# Crystals of space group Fm-3m that contain ruthenium: density and lattice parameter a

For 12 crystals of space group Fm-3m that contain ruthenium I ran PBEsol calculations in the unnamed code. The table gives the resulting density and lattice parameter a. The mean atomic mass follows from the formula alone.

| crystal | mean atomic mass (u) | density (g/cm³) | a (Å) |
|---|---|---|---|
| Ba2TaRuO6 | 65.3 | 8.322 | 8.05 |
| K2NbRuO6 | 36.8 | 5.092 | 7.83 |
| Ba2AlRuO6 | 49.9 | 6.849 | 7.85 |
| Ba2ScRuO6 | 51.7 | 6.503 | 8.08 |
| Sr2ScRuO6 | 41.7 | 5.539 | 7.94 |
| AlRu3 | 82.5 | 10.081 | 6.01 |
| AlRu7 | 91.8 | 11.348 | 7.55 |
| Sr2TiRuO6 | 42.0 | 5.902 | 7.79 |
| Ba2TlRuO6 | 67.6 | 7.864 | 8.30 |
| ZrRuPb2O6 | 70.3 | 8.936 | 8.05 |
| Ba2ZrRuO6 | 56.3 | 6.940 | 8.14 |
| Ba2LiRuO6 | 47.9 | 6.253 | 7.98 |

A higher density tends to go with a higher mean atomic mass, though not in every case. Compare Ba2TaRuO6 and Ba2TlRuO6. The density of Ba2TaRuO6 is higher (8.322 g/cm³ against 7.864 g/cm³), but its mean atomic mass, 65.3 u, is lower than that of Ba2TlRuO6, 67.6 u. More room per atom explains the result. Ba2TlRuO6 has heavier atoms than Ba2TaRuO6, but a volume per atom of 14.276 Å³ against 13.022 Å³ makes it the less dense of the two. The density is highest for AlRu7, with 11.348 g/cm³, and lowest for K2NbRuO6, with 5.092 g/cm³.